Formation energy and mean nearest-neighbour distance for a set of crystals of space group R-3m

Each row gives formation energy and mean nearest-neighbour distance for one of 7 crystals of space group R-3m. The values come from MACE-MPA-0+D3(BJ) calculations in MACE.

```
crystal   formation energy (eV/atom)  mean nearest-neighbour distance (Å)
CuRhO2                       -0.6792                                 1.88
K2Sn2O3                      -1.6349                                 2.34
CsICl2                       -1.4519                                 2.82
MnBi2Te4                     -0.2252                                 2.97
NaN3                         -0.2677                                 1.53
Ca3As2O8                     -2.4894                                 1.84
ScInN2                       -0.9657                                 2.26
```

No clear link between the mean nearest-neighbour distance and the formation energy is seen here. For MnBi2Te4 the mean nearest-neighbour distance is 2.97 Å, the largest value here. For NaN3 it is 1.53 Å, the smallest value.